For 19 point defects in crystals that contain silicon I calculated the outward shift of the neighbours and maximum shift of a host atom with PET-MAD-S 1.6, running the calculations in UPET 0.3.1. The results are in the table that follows.

<table>
<tr><th>crystal</th><th>crystal structure</th><th>defect</th><th>mean outward shift of neighbours (Å)</th><th>max. shift of a host atom (Å)</th></tr>
<tr><td>Si5Ge5Pb2</td><td>P3m1</td><td>Si vacancy (site 3 of 5), cell of 35 atoms</td><td>−0.42</td><td>1.4</td></tr>
<tr><td>Si9C</td><td>I-4m2</td><td>Si vacancy (site 5 of 5), cell of 49 atoms</td><td>−0.36</td><td>0.5</td></tr>
<tr><td>Si2Ge</td><td>C2/m</td><td>Si vacancy (next to 2 Ge and 2 Si), −3% biaxial strain in the (001) plane, cell of 35 atoms</td><td>−0.36</td><td>0.6</td></tr>
<tr><td>Si3Sn</td><td>Cmcm</td><td>Si vacancy (next to 2 Si and 2 Sn), cell of 31 atoms</td><td>−0.29</td><td>0.4</td></tr>
<tr><td>Si9GeC2</td><td>Cm</td><td>C vacancy (site 1 of 2), cell of 23 atoms</td><td>−0.26</td><td>1.8</td></tr>
<tr><td>Si4Ge3C</td><td>P-43m</td><td>C vacancy, cell of 31 atoms</td><td>−0.24</td><td>1.8</td></tr>
<tr><td>FePtSi4</td><td>R-3m</td><td>Pt vacancy, cell of 23 atoms</td><td>−0.12</td><td>0.2</td></tr>
<tr><td>Pt3IrSi4</td><td>Pm</td><td>Ir vacancy, cell of 31 atoms</td><td>−0.08</td><td>0.2</td></tr>
<tr><td>Ru4Si3Ge</td><td>R3</td><td>Ru vacancy (next to 2 Ge, 6 Ru and 5 Si), cell of 31 atoms</td><td>−0.06</td><td>0.2</td></tr>
<tr><td>Si3Ge3N8</td><td>R-3m</td><td>Si-on-Ge antisite, cell of 28 atoms</td><td>−0.06</td><td>0.1</td></tr>
<tr><td>HfPtSi2</td><td>Pmn2_1</td><td>Pt vacancy, cell of 31 atoms</td><td>−0.04</td><td>0.1</td></tr>
<tr><td>HfTi7Si8</td><td>Pm</td><td>Si vacancy (site 1 of 8), cell of 31 atoms</td><td>−0.03</td><td>0.1</td></tr>
<tr><td>W2Si3Ge</td><td>Amm2</td><td>Si vacancy (next to 5 Si and 5 W), cell of 35 atoms</td><td>−0.03</td><td>0.2</td></tr>
<tr><td>HfTiSi4</td><td>F222</td><td>Si vacancy (10-fold site), cell of 35 atoms</td><td>0.00</td><td>0.1</td></tr>
<tr><td>MoSiGe</td><td>I4mm</td><td>Ge-on-Si antisite, cell of 27 atoms</td><td>0.02</td><td>0.0</td></tr>
<tr><td>Co3NiSi8</td><td>Cmmm</td><td>Si vacancy (next to 2 Co and 2 Ni), cell of 23 atoms</td><td>0.02</td><td>0.0</td></tr>
<tr><td>NbSiC2</td><td>P3m1</td><td>Nb vacancy (site 1 of 3), cell of 47 atoms</td><td>0.06</td><td>0.2</td></tr>
<tr><td>Si3Ge2C</td><td>I-4m2</td><td>Ge-on-Si antisite (next to 2 C), cell of 30 atoms</td><td>0.10</td><td>0.1</td></tr>
<tr><td>Si6GeSn3C2</td><td>P3</td><td>Si-on-C antisite (site 1 of 2), cell of 36 atoms</td><td>0.34</td><td>0.3</td></tr>
</table>

The outward shift of the neighbours ranges from −0.42 Å for the Si vacancy in Si5Ge5Pb2 to 0.34 Å for the Si-on-C antisite in Si6GeSn3C2. On the whole, the maximum shift of a host atom is smaller where the outward shift of the neighbours is larger, though not in every case. The tendency does not hold for the Si-on-C antisite in Si6GeSn3C2 and the Si-on-Ge antisite in Si3Ge3N8. The outward shift of the neighbours of the Si-on-C antisite in Si6GeSn3C2 is 0.34 Å and that of the Si-on-Ge antisite in Si3Ge3N8 is −0.06 Å, but the maximum shift of a host atom of the Si-on-C antisite in Si6GeSn3C2, 0.3 Å, is larger than the 0.1 Å of the Si-on-Ge antisite in Si3Ge3N8. A further exception is the Nb vacancy in NbSiC2. Its outward shift of the neighbours is larger than that of the Pt vacancy in HfPtSi2 (0.06 Å against −0.04 Å), yet its maximum shift of a host atom is larger (0.2 Å against 0.1 Å).